# Distance to the site's neighbours and change in volume per atom in a set of point defects in crystals that contain magnesium

For 11 point defects in crystals that contain magnesium, the table lists the distance to the site's neighbours and change in volume per atom as computed with PBE. I ran all calculations in VASP.

```
crystal     crystal structure                                                                defect  mean distance to neighbours (Å)  change in volume (%)
Y4MgZnSe8               F-43m                                            Sb-doped, cell of 28 atoms                            2.987                   1.3
Li2Mg3As2S             P4/mmm                                            Br-doped, cell of 32 atoms                            2.833                   1.6
MgCdSe2                  P3m1                                                                 25% P                            2.586                  −1.9
MgZnF4                P-42_1m                                            Al-doped, cell of 24 atoms                            1.864                   1.0
MgZn3O4                 I-42m                                            Fe-doped, cell of 32 atoms                            1.987                   0.2
MgSn2Se2S               P-3m1                                            Cl-doped, cell of 24 atoms                            3.039                   1.5
Mg4SiGe                P4/mmm                                            Cu-doped, cell of 24 atoms                            2.702                  −1.8
MgZn3CdSe5                R3m                                                                 20% N                            2.392                  −6.6
MgAlGaO4                  R3m                                                                 25% N                            2.051                   3.4
SrCa2MgPb2             Pmn2_1                                                                25% Ga                            3.120                  −3.5
MgGeN2                   P3m1  Bi-doped, −0.5% biaxial strain in the (0001) plane, cell of 36 atoms                            2.082                   1.2
```

At the upper end of the change in volume per atom values lies MgAlGaO4 with 25% N with 3.4 %. At the lower end lies MgZn3CdSe5 with 20% N with −6.6 %. In these data, knowing the change in volume per atom of a crystal says little about its distance to the site's neighbours.